**Crystals of space group P6_3/mmc: volume per atom and density**

Here are 12 crystals of space group P6_3/mmc. The columns show volume per atom and density. These are calculated values. The method is PBE, and the program is VASP. The mean atomic mass is known from the formula alone. The calculations do not produce it.

| crystal | volume per atom (Å³) | mean atomic mass (u) | density (g/cm³) |
|---|---|---|---|
| Si3O | 13.1 | 25.1 | 3.17 |
| BiH3 | 14.0 | 53.0 | 6.29 |
| Ir2Ru | 14.3 | 161.8 | 18.81 |
| Ti2W | 16.8 | 93.2 | 9.21 |
| YN | 17.2 | 51.5 | 4.96 |
| SiO2 | 17.3 | 20.0 | 1.92 |
| TaGaMo3 | 18.4 | 107.7 | 9.70 |
| Mg3O | 19.0 | 22.2 | 1.94 |
| Li3Sc | 20.7 | 16.4 | 1.32 |
| Si3Pb | 21.1 | 72.9 | 5.75 |
| BiAsS | 23.1 | 105.3 | 7.56 |
| Pr2B | 23.4 | 97.5 | 6.92 |

The density tends to follow the mean atomic mass. Crystals whose mean atomic mass is higher mostly have a density that is higher. Not every pair fits. Si3Pb has the higher mean atomic mass, 72.9 u compared with 53.0 u for BiH3. Its density, 5.75 g/cm³, is lower than the 6.29 g/cm³ of BiH3. The atoms of Si3Pb are heavier than those of BiH3. Still, Si3Pb is less dense. Its volume per atom is 21.1 Å³. For BiH3 it is 14.0 Å³. Density is mean atomic mass divided by volume per atom. So this difference in volume explains the result. 3 of the crystals contain oxygen. Their mean density is 2.34 g/cm³. For the others it is 7.84 g/cm³. Ir2Ru has the highest density in the table, at 18.81 g/cm³. Li3Sc has the lowest, at 1.32 g/cm³.

PBE tends to overestimate volumes slightly. This makes its densities slightly too low.